# Calculated density and volume per atom of crystals of space group I4/mmm that contain hydrogen

This table collects PBE results for the density and volume per atom of 9 crystals of space group I4/mmm that contain hydrogen. I performed the calculations with VASP. Unlike the other columns, the mean atomic mass requires no calculation and is derived from the formula alone.

| crystal | mean atomic mass (u) | density (g/cm³) | volume per atom (Å³) |
|---|---|---|---|
| Hf3H4 | 77.1 | 11.69 | 10.95 |
| EuH4 | 31.2 | 6.38 | 8.12 |
| Tb2Y2H | 99.3 | 5.38 | 30.68 |
| GaH | 35.4 | 4.97 | 11.81 |
| MoH6 | 14.6 | 3.60 | 6.72 |
| BaH4 | 28.3 | 3.60 | 13.05 |
| MgH2 | 8.8 | 1.64 | 8.88 |
| Ca3H | 30.3 | 1.48 | 34.04 |
| Li2H | 5.0 | 0.58 | 14.13 |

A higher density mostly goes along with a higher mean atomic mass in this set. Compare MoH6 and Ca3H. The density of MoH6 is higher (3.60 g/cm³ against 1.48 g/cm³), but its mean atomic mass is lower (14.6 u against 30.3 u), contrary to the tendency.

Density is the mean atomic mass divided by the volume per atom. Thus Ca3H, with a volume per atom of 34.04 Å³ against 6.72 Å³ for MoH6, ends up less dense although its atoms are heavier. The density ranges from 0.58 g/cm³ for Li2H to 11.69 g/cm³ for Hf3H4.